**Minimum direct gaps for a set of crystals of space group Cmcm**

Calculations with LAK in VASP have given us the minimum direct gaps of 9 crystals of space group Cmcm, which are set out in the table below. Structural relaxation had already been carried out with r2SCAN before these values were calculated. Unlike the other columns, the mean atomic mass was not calculated but taken from the formula of each crystal.

| crystal | mean atomic mass (u) | minimum direct gap (eV) |
|---|---|---|
| TlPbI3 | 158.46 | 2.66 |
| CuAgS | 67.83 | 0.61 |
| MgHf2O5 | 57.66 | 5.49 |
| NaSbO3 | 38.55 | 1.90 |
| NaNbO3 | 32.78 | 2.42 |
| AgC2N3 | 28.99 | 3.70 |
| ZrAl2O5 | 28.15 | 5.55 |
| CaSO4 | 22.69 | 7.35 |
| MgSO4 | 20.06 | 6.79 |

Of all the entries, CaSO4 shows the largest minimum direct gap, namely 7.35 eV, and CuAgS the smallest, namely 0.61 eV. Looking across the table, the minimum direct gap and the mean atomic mass mostly move in opposite directions, so that a larger minimum direct gap usually comes with a lower mean atomic mass. Against this trend, TlPbI3 combines a larger minimum direct gap than NaSbO3 (2.66 eV versus 1.90 eV) with a mean atomic mass that is higher (158.46 u versus 38.55 u). The mean minimum direct gap of the 6 crystals that contain oxygen is 4.92 eV. The crystals that remain have a mean minimum direct gap of 2.32 eV.